**Summary of density of states near the Fermi level, lattice parameter a and density across crystals of space group R-3c**

This table holds density of states near the Fermi level, lattice parameter a and density of 9 crystals of space group R-3c, each computed with r2SCAN using GPAW.

| crystal | DOS within 0.2 eV of the Fermi level (states/eV per atom) | a (Å) | density (g/cm³) |
|---|---|---|---|
| PdF3 | 0.57 | 5.049 | 5.12 |
| TeS3 | 0.58 | 6.694 | 4.31 |
| LaNiO3 | 0.30 | 5.435 | 7.30 |
| Fe2S3 | 0.55 | 5.827 | 5.01 |
| TiBiO3 | 0.39 | 5.737 | 8.37 |
| V2O3 | 0.50 | 4.994 | 4.92 |
| AgNO3 | 1.04 | 5.165 | 4.30 |
| LaCuO3 | 0.26 | 5.508 | 7.20 |
| LaVO3 | 0.55 | 5.580 | 6.54 |

AgNO3 has the highest density of states near the Fermi level (1.04 states/eV per atom), LaCuO3 the lowest (0.26 states/eV per atom). As a rule, though not without exceptions, a crystal with a higher density of states near the Fermi level has a lower density.

The comparison between PdF3 and V2O3 breaks the pattern. The density of states near the Fermi level is 0.57 states/eV per atom for PdF3 and 0.50 states/eV per atom for V2O3, but the density of PdF3, 5.12 g/cm³, is higher than the 4.92 g/cm³ found for V2O3. Mean density of states near the Fermi level: 0.37 states/eV per atom for the 3 crystals that contain lanthanum, 0.60 states/eV per atom for the rest.